Below are the density, Debye temperature and longitudinal speed of sound of 12 crystals that contain aluminium. All values come from MACE-MPA-0 calculations run in MACE 0.3.16.

| crystal | density (g/cm³) | elastic Debye temperature (K) | longitudinal speed of sound (km/s) |
|---|---|---|---|
| AlGe2Sn (Pmm2) | 5.67 | 227.6 | 4.0 |
| ScAlAsN (P3m1) | 3.66 | 282.0 | 5.4 |
| Y2Sc2AlInAs6 (P2/m) | 5.31 | 294.0 | 4.8 |
| Al3In2As3P2 (R3m) | 4.06 | 313.0 | 5.3 |
| Y3Al3Ni2Pd (P-6) | 5.51 | 321.3 | 4.8 |
| AlBiO3 (cubic perovskite) | 8.55 | 517.1 | 6.2 |
| AlP (wurtzite) | 2.31 | 521.4 | 8.0 |
| Sc2AlInO6 (P-6m2) | 4.51 | 545.6 | 7.4 |
| Sc2Al3In3O12 (R3) | 5.32 | 586.9 | 7.3 |
| MgHfAl2O6 (P4/mmm) | 6.03 | 687.2 | 7.7 |
| Al3BP2N2 (P-4m2) | 2.88 | 693.4 | 8.7 |
| AlGaO3 (R3c) | 5.16 | 748.2 | 8.5 |

Broadly speaking, the crystals whose Debye temperature is higher are also the ones whose longitudinal speed of sound is higher. For Y3Al3Ni2Pd against ScAlAsN it works the other way: the higher Debye temperature belongs to Y3Al3Ni2Pd (321.3 K against 282.0 K), but the longitudinal speed of sound of Y3Al3Ni2Pd is lower (4.8 km/s against 5.4 km/s). If we take only the 3 crystals that contain arsenic, the mean longitudinal speed of sound is 5.2 km/s. For the rest it is 7.0 km/s. Of all the crystals listed, Al3BP2N2 has the highest longitudinal speed of sound at 8.7 km/s, while AlGe2Sn has the lowest at 4.0 km/s.